Computed maximum atomic spin moment, magnetocrystalline anisotropy energy and orbital moment of the most magnetic element for a set of crystals that contain cobalt

This memo collects calculated maximum atomic spin moment, magnetocrystalline anisotropy energy and orbital moment of the most magnetic element for 7 crystals that contain cobalt. The calculations were run with LDA in GPAW 26.7.0. The structures used here come from an earlier relaxation with PBEsol. The mean atomic mass in the table is not a result of the calculations. It follows directly from the formula.

```json
[
  {"crystal": "CrCoGe", "structure": "P6_3/mmc", "max. spin moment of an atom (μB)": 1.296, "magnetic anisotropy, positive for an easy axis (meV/atom)": 0.016, "orbital moment of the most magnetic element (μB)": -0.01, "mean atomic mass (u)": 61.2},
  {"crystal": "CoNi", "structure": "WC type", "max. spin moment of an atom (μB)": 1.612, "magnetic anisotropy, positive for an easy axis (meV/atom)": 0.068, "orbital moment of the most magnetic element (μB)": 0.07, "mean atomic mass (u)": 58.8},
  {"crystal": "Co2PdPt", "structure": "Pmmm", "max. spin moment of an atom (μB)": 1.786, "magnetic anisotropy, positive for an easy axis (meV/atom)": 0.411, "orbital moment of the most magnetic element (μB)": 0.09, "mean atomic mass (u)": 104.8},
  {"crystal": "CoPd", "structure": "R-3m", "max. spin moment of an atom (μB)": 1.838, "magnetic anisotropy, positive for an easy axis (meV/atom)": 0.140, "orbital moment of the most magnetic element (μB)": 0.12, "mean atomic mass (u)": 82.7},
  {"crystal": "MnAlCo2", "structure": "Heusler", "max. spin moment of an atom (μB)": 2.467, "magnetic anisotropy, positive for an easy axis (meV/atom)": 0.000, "orbital moment of the most magnetic element (μB)": 0.03, "mean atomic mass (u)": 49.9},
  {"crystal": "FeCoNiPt", "structure": "Pmmm", "max. spin moment of an atom (μB)": 2.737, "magnetic anisotropy, positive for an easy axis (meV/atom)": 0.554, "orbital moment of the most magnetic element (μB)": 0.09, "mean atomic mass (u)": 92.1},
  {"crystal": "FeCoPdPt", "structure": "Pmmm", "max. spin moment of an atom (μB)": 2.879, "magnetic anisotropy, positive for an easy axis (meV/atom)": 0.399, "orbital moment of the most magnetic element (μB)": 0.09, "mean atomic mass (u)": 104.1}
]
```

In most cases, a higher magnetocrystalline anisotropy energy goes together with a higher mean atomic mass. Comparing CoNi with CrCoGe shows an exception. The magnetocrystalline anisotropy energy of CoNi is higher (0.068 meV/atom against 0.016 meV/atom), while its mean atomic mass is lower (58.8 u against 61.2 u). At the upper end of the magnetocrystalline anisotropy energy values is FeCoNiPt, with 0.554 meV/atom. At the lower end is MnAlCo2, with 0.000 meV/atom.